# Volume per atom and formation energy of crystals that contain germanium

This table holds calculated values of the volume per atom and formation energy for 11 crystals that contain germanium. The calculations were done in the unnamed plane-wave code at the PBEsol level. The mean atomic mass is simply worked out from the formula, so it is not a result of the calculations.

| crystal | structure | volume per atom (Å³) | formation energy (eV/atom) | mean atomic mass (u) |
|---|---|---|---|---|
| Ge2SnTe3 | I4/mmm | 27.672 | −0.1361 | 108 |
| Cr2GeO4F2 | Pnma | 10.863 | −2.0901 | 31 |
| Zn2SiGeP4 | I-4 | 19.194 | −0.2669 | 44 |
| V2CoRuGe2 | Pmn2_1 | 13.307 | −0.2845 | 68 |
| GePbP2 | I-42d | 22.955 | 0.1085 | 85 |
| MgCu2GeTe4 | I-42m | 27.848 | −0.2276 | 92 |
| W2Si3Ge | Cmmm | 13.739 | −0.3255 | 87 |
| CoNi2PdSi2Ge2 | Pm | 13.051 | −0.4721 | 61 |
| SrPdGe3 | I4mm | 20.222 | −0.6136 | 82 |
| GeCO4 | P2 | 10.147 | −1.2780 | 25 |
| Si2GeSnO8 | P2/m | 9.257 | −2.1698 | 31 |

Crystals with a higher formation energy mostly have a larger volume per atom as well, although this is a tendency rather than a strict rule. Compare V2CoRuGe2 with SrPdGe3. Although the formation energy of V2CoRuGe2 (−0.2845 eV/atom) is higher than that of SrPdGe3 (−0.6136 eV/atom), the volume per atom of V2CoRuGe2 (13.307 Å³) is smaller than that of SrPdGe3 (20.222 Å³).